Computed distance to the site's neighbours, density of states near the Fermi level and change in volume per atom of copper-doped crystals that contain magnesium

For 7 copper-doped crystals that contain magnesium, the distance to the site's neighbours, density of states near the Fermi level and change in volume per atom were calculated with PBE using VASP, and the results are collected in the table.

| crystal | crystal structure | defect | mean distance to neighbours (Å) | DOS within 0.4 eV of the Fermi level (states/eV per atom) | change in volume (%) |
|---|---|---|---|---|---|
| MgIn3Pt2 | R3m | Cu-doped, cell of 24 atoms | 2.760 | 0.4 | −0.396 |
| Mg3Au | P6_3/mmc | Cu-doped, −0.8% biaxial strain in the (0001) plane, cell of 32 atoms | 2.852 | 0.3 | −0.425 |
| Mg2Mn2N | Cmmm | Cu-doped, cell of 30 atoms | 2.882 | 0.6 | −0.811 |
| Mg3FeB8 | Cmmm | Cu-doped, cell of 24 atoms | 2.429 | 0.3 | −0.950 |
| Mg2Pb | antifluorite | Cu-doped, cell of 24 atoms | 2.907 | 0.2 | −1.757 |
| Ca2LiMg | Heusler | Cu-doped, cell of 32 atoms | 3.269 | 0.9 | −1.884 |
| Mg14ZnGa | Amm2 | Cu-doped, cell of 32 atoms | 3.035 | 0.4 | −2.217 |

On the whole, the change in volume per atom was smaller where the distance to the site's neighbours was larger, although the tendency was not strict. Comparing Cu-doped Mg3Au with Cu-doped Mg3FeB8 went against the tendency: the distance to the site's neighbours of Cu-doped Mg3Au was larger (2.852 Å against 2.429 Å), yet its change in volume per atom was larger (−0.425 % against −0.950 %). Cu-doped MgIn3Pt2 gave the largest change in volume per atom of all the crystals listed (−0.396 %), and Cu-doped Mg14ZnGa gave the smallest change in volume per atom (−2.217 %).